**Calculated mean nearest-neighbour distance and formation energy for crystals of space group C2/m**

I ran LDA calculations in VASP on 15 crystals of space group C2/m to get their mean nearest-neighbour distance and formation energy. The table gives the results.

```
crystal    mean nearest-neighbour distance (Å)  formation energy (eV/atom)
Li2TaVO6                                  1.90                     -2.7616
Mg2Al5                                    2.82                      0.0160
Sn4Te2SeS                                 2.95                     -0.3649
CoNi3Si8                                  2.29                     -0.5277
Hf2W2N5                                   2.09                     -1.3888
Ge4Te2SeS                                 2.76                     -0.1627
Zr6CN5                                    2.26                     -2.0004
CoNi2Ru                                   2.46                      0.1095
NiCu                                      2.42                      0.0181
TaNbV2S8                                  2.32                     -1.0265
Ge3SnO8                                   1.90                     -2.0557
TiNbAl6                                   2.67                     -0.4317
Pb4Te2SeS                                 3.02                     -0.4556
Sc2Si2O7                                  1.70                     -3.5688
YSc3In2N6                                 2.25                     -1.4435
```

The highest formation energy here belongs to CoNi2Ru, at 0.1095 eV/atom. At the other end is Sc2Si2O7, with -3.5688 eV/atom. Crystals with a higher formation energy mostly have a larger mean nearest-neighbour distance as well, though not without exceptions.

Compare CoNi2Ru with Pb4Te2SeS: the first has the higher formation energy (0.1095 eV/atom against -0.4556 eV/atom) and still the smaller mean nearest-neighbour distance (2.46 Å against 3.02 Å). I get a mean formation energy of -2.7954 eV/atom for the 3 crystals that contain oxygen and -0.6382 eV/atom for the remaining ones. I find the formation energy decreasing at every step of the series Ge4Te2SeS -0.1627 eV/atom, Sn4Te2SeS -0.3649 eV/atom, Pb4Te2SeS -0.4556 eV/atom.